## Table of volumes per atom for crystals that contain caesium

The 11 crystals that contain caesium below are listed with their volumes per atom, computed by SCAN in GPAW 26.7.0. The mean atomic mass is fixed by the formula and does not depend on the calculations.

| crystal | structure | mean atomic mass (u) | volume per atom (Å³) |
|---|---|---|---|
| CsRbI2 | P4/mmm | 118.0 | 54.4 |
| Cs2BrCl | P4/mmm | 95.3 | 37.4 |
| CsSnBr3 | cubic perovskite | 98.3 | 39.6 |
| CsGaSeO | Pmm2 | 74.4 | 25.4 |
| CsTlBr2 | P-3m1 | 124.3 | 42.0 |
| Cs2AgAsCl6 | Fm-3m | 66.1 | 28.1 |
| Cs2IBr | P4/mmm | 118.2 | 44.1 |
| CsCdBr3 | cubic perovskite | 97.0 | 33.7 |
| CsKHfH6O6 | R3 | 30.2 | 11.7 |
| CsKPbH6O6 | R3 | 32.1 | 12.0 |
| CsKGeH6O6 | R3 | 23.1 | 11.1 |

The table shows a broad positive relation between mean atomic mass and volume per atom: a higher mean atomic mass usually accompanies a larger volume per atom. Counter to this, CsTlBr2 combines a higher mean atomic mass than CsRbI2 (124.3 u against 118.0 u) with a smaller volume per atom (42.0 Å³ against 54.4 Å³). The volume per atom is largest for CsRbI2 and smallest for CsKGeH6O6, at 54.4 Å³ and 11.1 Å³ respectively. For the 3 members that contain potassium, the mean volume per atom is 11.6 Å³. For all other members it is 38.1 Å³.